For 9 crystals that contain niobium, the mean nearest-neighbour distance and formation energy were calculated with revPBE using the unnamed code, and the results are given below. No calculation is needed for the mean atomic mass, which follows from the formula.

```json
[
  {"crystal": "Nb2VSi6", "structure": "C222", "mean nearest-neighbour distance (Å)": 2.545, "mean atomic mass (u)": 45.03, "formation energy (eV/atom)": -0.49},
  {"crystal": "Nb2CrSi6", "structure": "C222", "mean nearest-neighbour distance (Å)": 2.529, "mean atomic mass (u)": 45.15, "formation energy (eV/atom)": -0.41},
  {"crystal": "TaNbO5", "structure": "P2/m", "mean nearest-neighbour distance (Å)": 1.866, "mean atomic mass (u)": 50.55, "formation energy (eV/atom)": -2.59},
  {"crystal": "NbAl2Ni", "structure": "I-4m2", "mean nearest-neighbour distance (Å)": 2.703, "mean atomic mass (u)": 51.39, "formation energy (eV/atom)": -0.27},
  {"crystal": "NbAl2Co", "structure": "I-4m2", "mean nearest-neighbour distance (Å)": 2.726, "mean atomic mass (u)": 51.45, "formation energy (eV/atom)": -0.22},
  {"crystal": "HfNb2Si6", "structure": "C222", "mean nearest-neighbour distance (Å)": 2.616, "mean atomic mass (u)": 59.20, "formation energy (eV/atom)": -0.52},
  {"crystal": "NbAl2Ir", "structure": "I-4m2", "mean nearest-neighbour distance (Å)": 2.754, "mean atomic mass (u)": 84.77, "formation energy (eV/atom)": -0.48},
  {"crystal": "NbAl2Pt", "structure": "I-4m2", "mean nearest-neighbour distance (Å)": 2.728, "mean atomic mass (u)": 85.49, "formation energy (eV/atom)": -0.53},
  {"crystal": "NbAu7", "structure": "Im-3m", "mean nearest-neighbour distance (Å)": 2.879, "mean atomic mass (u)": 183.96, "formation energy (eV/atom)": 0.18}
]
```

The largest mean nearest-neighbour distance in the table belongs to NbAu7, at 2.879 Å, and the smallest to TaNbO5, at 1.866 Å. Crystals with a larger mean nearest-neighbour distance mostly have a higher mean atomic mass as well. The tendency does not hold for Nb2VSi6 and TaNbO5. Although the mean nearest-neighbour distance of Nb2VSi6, 2.545 Å, is larger than that of TaNbO5, 1.866 Å, its mean atomic mass of 45.03 u is lower than the 50.55 u of TaNbO5.